**Calculated volume per atom and density of crystals that contain selenium**

For 10 crystals that contain selenium, the volume per atom and density were calculated with SevenNet-0, using SevenNet, and are given below. The column of mean atomic mass was derived from the formulas alone.

| crystal | structure | volume per atom (Å³) | density (g/cm³) | mean atomic mass (u) |
|---|---|---|---|---|
| InPbAsSe | R3m | 34.257 | 5.8 | 119.0 |
| Pb2TeSe | R-3m | 32.758 | 7.9 | 155.2 |
| CsBSe3 | P2_1/c | 31.240 | 4.0 | 76.1 |
| Pb3Se2S | Immm | 29.077 | 7.7 | 135.3 |
| Ga2GeTe2Se2 | I-4m2 | 26.003 | 5.7 | 89.3 |
| Mg6Te5Se | C2/m | 25.708 | 4.6 | 71.9 |
| AlInSe3 | C2/m | 25.027 | 5.0 | 75.7 |
| Zn6Te5Se | C2/m | 23.238 | 6.6 | 92.4 |
| VSe | NiAs type | 17.668 | 6.1 | 65.0 |
| NiSe | R3m | 16.028 | 7.1 | 68.8 |

Where the volume per atom was larger, the mean atomic mass was usually higher too. CsBSe3 and Zn6Te5Se went against this. With a volume per atom of 31.240 Å³, CsBSe3 exceeded Zn6Te5Se, at 23.238 Å³, yet the mean atomic mass of CsBSe3 was 76.1 u and thus lower than the 92.4 u of Zn6Te5Se. Averaged over the 3 crystals that contain lead, the volume per atom was 32.031 Å³. For the rest it was 23.559 Å³.